# Density, volume per atom and band gap calculated for crystals that contain sulfur

The table summarizes the density, volume per atom and band gap computed for 10 crystals that contain sulfur, using the PBEsol+U method as implemented in VASP.

| crystal | density (g/cm³) | volume per atom (Å³) | band gap (eV) |
|---|---|---|---|
| Mg2SeS (P3m1) | 2.73 | 24.3 | 2.52 |
| Mg2ZnHgS4 (I-42m) | 4.15 | 22.1 | 1.78 |
| AlGaCu2S4 (I-4) | 4.02 | 18.2 | 1.67 |
| PbS (P6_3/mmc) | 6.33 | 31.4 | 1.29 |
| CdS (wurtzite) | 4.82 | 24.9 | 1.08 |
| ZnAg2SiSe2S2 (C2) | 5.13 | 21.5 | 0.86 |
| ZnCdSeS (R3m) | 5.20 | 23.1 | 0.69 |
| ZnPbS2 (P3m1) | 5.62 | 24.9 | 0.69 |
| Cd2HgSeS2 (Imm2) | 6.01 | 26.2 | 0.21 |
| Cd2TeS (P4/mmm) | 6.75 | 23.6 | 0.00 |

The upper end of the density range is occupied by Cd2TeS (6.75 g/cm³) and the lower end by Mg2SeS (2.73 g/cm³). A larger band gap is generally accompanied by a lower density, although the trend is not strict. This tendency is not followed by PbS and ZnCdSeS. Although the band gap of PbS is larger (1.29 eV against 0.69 eV), its density of 6.33 g/cm³ is higher than the 5.20 g/cm³ of ZnCdSeS.